## Mean nearest-neighbour distance, linear thermal expansion coefficient at 300 K and elastic constant C33 for a set of crystals of space group I-4m2 that contain nitrogen

Listed here are the mean nearest-neighbour distance, linear thermal expansion coefficient at 300 K and elastic constant C33 of 7 crystals of space group I-4m2 that contain nitrogen, as obtained from PET-OMAD-S calculations run in UPET.

| crystal | mean nearest-neighbour distance (Å) | linear thermal expansion at 300 K (×10⁻⁶/K) | C33 (GPa) |
|---|---|---|---|
| Al2InAs2N | 2.26 | 5.40 | 95.02 |
| In3P2N | 2.38 | 5.14 | 105.32 |
| Ga3AsN2 | 2.06 | 5.63 | 173.90 |
| Al3PN2 | 2.00 | 2.71 | 193.28 |
| GaIn2N3 | 2.06 | 4.36 | 193.95 |
| AlGa2N3 | 1.92 | 3.85 | 265.68 |
| B3PN2 | 1.66 | 3.05 | 583.27 |

If one sorts the crystals by mean nearest-neighbour distance, the elastic constant C33 mostly moves the other way: a larger mean nearest-neighbour distance tends to come with a lower elastic constant C33. The tendency does not hold for In3P2N and Al2InAs2N. With 2.38 Å against 2.26 Å, In3P2N has the larger mean nearest-neighbour distance, but with 105.32 GPa against 95.02 GPa, its elastic constant C33 is higher. No crystal in the table exceeds the mean nearest-neighbour distance of In3P2N, which is 2.38 Å, and none falls below that of B3PN2, which is 1.66 Å.